### Exercise: density, volume per atom and formation energy for a set of crystals of space group Cmmm

We calculated the density, volume per atom and formation energy for 6 crystals of space group Cmmm with MS0 in VASP 6.6.1. The results are given in the table. Unlike the other columns, the mean atomic mass was not calculated but taken from the chemical formula.

```
crystal      mean atomic mass (u)  density (g/cm³)  volume per atom (Å³)  formation energy (eV/atom)
Hf4CN3                         96             13.7                11.632                     -1.6204
TaNbAl10Pt4                    83              9.1                15.104                     -0.6862
Nb4CN3                         53              8.2                10.835                     -0.8804
Zr4CN3                         52              7.1                12.286                     -1.6285
Ti4CN3                         31              5.3                 9.692                     -1.6170
Si4CN3                         21              3.8                 9.082                      0.5639
```

Of all entries, Hf4CN3 had the highest density (13.7 g/cm³) and Si4CN3 the lowest density (3.8 g/cm³). The order by mean atomic mass and the order by density were identical for every crystal in the table. With only one element exchanged for its heavier group partner at each step, the density went up every time: Ti4CN3 5.3 g/cm³, Zr4CN3 7.1 g/cm³, Hf4CN3 13.7 g/cm³.